### Screening of crystals that contain oxygen: volume per atom and density

Calculations with PBE in VASP provided the volume per atom and density of 10 crystals that contain oxygen, which are presented in the following table. The mean atomic mass given in the table is not a calculated quantity. It follows directly from the chemical formula. Since PBE usually gives slightly larger volumes than measured, the resulting densities are expected to be slightly too low.

\begin{tabular}{lrrrr}
\hline
crystal & structure & volume per atom (Å³) & density (g/cm³) & mean atomic mass (u) \\
\hline
Li3O2 & Pn-3m & 9.44 & 1.86 & 10.56 \\
BeSeO4 & P6\_3mc & 17.77 & 2.37 & 25.33 \\
Nb2Si2O & P4/mmm & 19.27 & 4.45 & 51.60 \\
Cd2SO & P3m1 & 21.33 & 5.31 & 68.22 \\
Nb2SnB2O & I4/mmm & 15.53 & 6.10 & 57.02 \\
In3GeO2 & P6mm & 19.95 & 6.23 & 74.85 \\
Zn2O & I4\_1/amd & 12.61 & 6.44 & 48.92 \\
Cu3O & Im-3m & 12.43 & 6.90 & 51.66 \\
Sb2O & P6/mmm & 20.56 & 6.99 & 86.51 \\
OsO & zinc blende & 12.50 & 13.70 & 103.11 \\
\hline
\end{tabular}

Of all entries, OsO has the highest density and Li3O2 the lowest density, at 13.70 g/cm³ and 1.86 g/cm³ respectively. In the majority of cases, the crystals of higher density are also those of higher mean atomic mass.

An exception is Zn2O. Its density (6.44 g/cm³) is higher than that of Cd2SO (5.31 g/cm³), yet its mean atomic mass, 48.92 u, is lower than the 68.22 u of Cd2SO. The atoms of Cd2SO take up more room than those of Zn2O, at 21.33 Å³ against 12.61 Å³ per atom. This is why Cd2SO has the lower density although its atoms are heavier.